**Distance to the site's neighbours, substitution energy and change in volume per atom across point defects in crystals that contain barium**

We ran MACE-MPA-0+D3(BJ) calculations in MACE on 7 point defects in crystals that contain barium, and what you see in the table are the resulting distance to the site's neighbours, substitution energy and change in volume per atom.

```
crystal     crystal structure                      defect  mean distance to neighbours (Å)  substitution energy (eV)  change in volume (%)
BaTiO3                   Amm2  Cd-doped, cell of 40 atoms                             2.23                       8.4                   2.7
Ba2LaNbO6                C2/m   P-doped, cell of 40 atoms                             2.39                       6.2                   2.8
Ba2BrClF2                P4mm   O-doped, cell of 24 atoms                             2.99                       2.4                   0.3
Ba2ZnGe2O7            P-42_1m  Sb-doped, cell of 24 atoms                             1.97                       2.2                   1.7
BaSrZr2O6               I-42m  Nb-doped, cell of 40 atoms                             2.04                       2.1                  −0.8
BaSnF4                 P4/nmm  Ga-doped, cell of 24 atoms                             1.95                       0.8                   1.9
Ba3SrNb2O9              P-3m1  Ta-doped, cell of 30 atoms                             1.92                      −1.2                  −0.4
```

The substitution energy spans from −1.2 eV for Ta-doped Ba3SrNb2O9 up to 8.4 eV for Cd-doped BaTiO3. So distance to the site's neighbours and substitution energy tend to rise together, and a larger distance to the site's neighbours generally means a higher substitution energy. Against the trend, O-doped Ba2BrClF2 has a larger distance to the site's neighbours than Cd-doped BaTiO3, 2.99 Å against 2.23 Å, and a substitution energy that is lower, 2.4 eV against 8.4 eV.

These are neutral defects. Their energies are given for exchanging atoms with the pure elements.